The table below lists the volume per atom and basal-plane phonon-limited resistivity at 300 K of 8 crystals of two elements, which I calculated with r2SCAN in the unnamed code.

```
crystal           volume per atom (Å³)  basal-plane phonon-limited resistivity at 300 K (μΩ cm)
In2Ag (P4/mmm)                    22.9                                                    10.42
PtSn (NiAs type)                  20.3                                                     6.16
Zr2Si (I4/mcm)                    19.4                                                    31.66
VGe2 (P6_222)                     14.4                                                    91.57
PtRu3 (P-6m2)                     14.0                                                     9.45
Hf3N2 (R-3m)                      13.9                                                    36.87
CuW (P4/mmm)                      13.7                                                    12.79
Cu3Ge (P6_3/mmc)                  12.4                                                     8.07
```

Plotting the volume per atom against the basal-plane phonon-limited resistivity at 300 K for these crystals gave no clear pattern. Of all the crystals in the table, In2Ag came out with the largest volume per atom, 22.9 Å³, while Cu3Ge came out with the smallest volume per atom, 12.4 Å³.